**Table of effective electron mass, effective hole mass and mean nearest-neighbour distance for crystals that contain sulfur**

The table lists the effective electron mass, effective hole mass and mean nearest-neighbour distance of 9 crystals that contain sulfur, calculated with rev-vdW-DF2 in CP2K. Unlike the other columns, the mean atomic mass requires no calculation beyond the formula.

| crystal | electron mass (mₑ) | hole mass (mₑ) | mean nearest-neighbour distance (Å) | mean atomic mass (u) |
|---|---|---|---|---|
| Ga2SeS (P-6m2) | 0.145 | 0.27 | 2.423 | 63 |
| ZrPtS4 (P2/m) | 0.416 | 0.55 | 2.463 | 69 |
| Zn3TeSeS (Imm2) | 0.090 | 0.21 | 2.467 | 72 |
| W3MoTe2Se2S4 (Pm) | 0.555 | 0.99 | 2.495 | 99 |
| Cd3TeSeS (Imm2) | 0.044 | 0.12 | 2.663 | 96 |
| HfS2 (P4_2/nmc) | 0.457 | 0.39 | 2.515 | 81 |
| Ge4Se3S (Pm) | 0.268 | 0.54 | 2.564 | 70 |
| W3MoS12 (P4) | 0.431 | 4.65 | 2.221 | 65 |
| CdZnS2 (P-4m2) | 0.130 | 0.30 | 2.417 | 60 |

Crystals with a larger effective hole mass tend to have a larger effective electron mass. A deviation: ZrPtS4 has effective hole mass 0.55 mₑ and effective electron mass 0.416 mₑ, while HfS2 has effective hole mass 0.39 mₑ and effective electron mass 0.457 mₑ. Although the effective hole mass of ZrPtS4 is larger, its effective electron mass is smaller. W3MoS12 has the largest effective hole mass in the table, 4.65 mₑ. The smallest is that of Cd3TeSeS, 0.12 mₑ. Whether each of these crystals can actually be made is not determined by such calculations, and some are known only on paper.